Worked example: elastic constant C33, mean nearest-neighbour distance, Young's modulus and minimum direct gap of crystals of three elements

The following table contains calculated values of elastic constant C33, mean nearest-neighbour distance, Young's modulus and minimum direct gap for 15 crystals of three elements. The calculations were carried out in SIESTA 5.4.2 with optB88-vdW.

```
crystal   structure  C33 (GPa)  mean nearest-neighbour distance (Å)  Young's modulus (GPa)  minimum direct gap (eV)
ZnSiN2         R-3m      447.4                                2.012                 297.75                    2.781
ZnBeS2         P3m1      180.6                                2.182                  98.08                    3.278
Zn4TeSe3        R3m       99.7                                2.492                  57.89                    0.439
ZrSeS          P3m1       42.5                                2.623                  61.53                    1.213
HfSeS          P3m1       45.4                                2.600                  65.09                    1.560
CdHgS2         P3m1       84.3                                2.586                  35.94                    0.264
Ge2SeS         R-3m       99.2                                2.798                 102.99                    0.226
NaNbSe2    P6_3/mmc      111.1                                2.729                 105.45                    1.166
Mg3ZnO4        R-3m      313.4                                2.128                 251.81                    3.338
YAlN2          P3m1      206.5                                2.022                 109.43                    2.613
Y2InN3        P-3m1      293.3                                2.413                 221.47                    1.966
Al3BiSb2      I-4m2       69.4                                2.731                  67.00                    0.624
YGaN2          R-3m      329.9                                2.285                 116.16                    1.590
GaInS2        P-6m2       44.0                                2.486                  50.25                    0.711
GaInS2          R3m       37.2                                2.488                  44.00                    0.673
```

- It can be seen that elastic constant C33 and Young's modulus mostly rise together: the crystals with a higher elastic constant C33 usually have a higher Young's modulus.
- Not all crystals follow the trend, as CdHgS2 and ZrSeS show. The elastic constant C33 is higher for CdHgS2 (84.3 GPa versus 42.5 GPa), but the Young's modulus of CdHgS2, 35.94 GPa, is lower than that of ZrSeS, 61.53 GPa.
- The elastic constant C33 ranges from 37.2 GPa for GaInS2 (R3m) to 447.4 GPa for ZnSiN2.